### Mean nearest-neighbour distance and surface energy of films with (11-20) faces

Collected below are 12 films with (11-20) faces and their mean nearest-neighbour distance and surface energy, each value the result of a PET-MAD-S 1.6 calculation in UPET.

```
crystal             crystal structure   film  mean nearest-neighbour distance (Å)  surface energy (J/m²)
IrRu(11-20)                      R-3m  4.0 Å                                 2.49                   3.06
WSi2(11-20)                    P6_222  7.6 Å                                 2.52                   2.18
CuPt(11-20)                   WC type  4.1 Å                                 2.52                   2.07
AlGa2P3(11-20)                   P3m1  7.8 Å                                 2.33                   0.92
AuPdSn2(11-20)                  P-3m1  8.3 Å                                 2.71                   0.90
BeGeAs2(11-20)                   P3m1  9.5 Å                                 2.28                   0.74
In2AsP(11-20)                     R3m  6.3 Å                                 2.56                   0.69
AlGa2In2As5(11-20)                R3m  6.3 Å                                 2.50                   0.67
GaAlSb2(11-20)                    R3m  6.5 Å                                 2.65                   0.63
BaSi2(11-20)                   P6/mmm  4.1 Å                                 2.71                   0.56
Pb2TeS(11-20)                    R-3m  6.5 Å                                 2.88                   0.53
ScTlSe2(11-20)                   R-3m  3.9 Å                                 2.73                   0.38
```

Looking at surface energy alone, IrRu(11-20) leads with 3.06 J/m², and ScTlSe2(11-20) trails with 0.38 J/m². Where the mean nearest-neighbour distance is larger, the surface energy is mostly lower. WSi2(11-20) and BeGeAs2(11-20) go against this tendency. WSi2(11-20) has the larger mean nearest-neighbour distance (2.52 Å against 2.28 Å), yet its surface energy is higher than that of BeGeAs2(11-20): 2.18 J/m² compared with 0.74 J/m².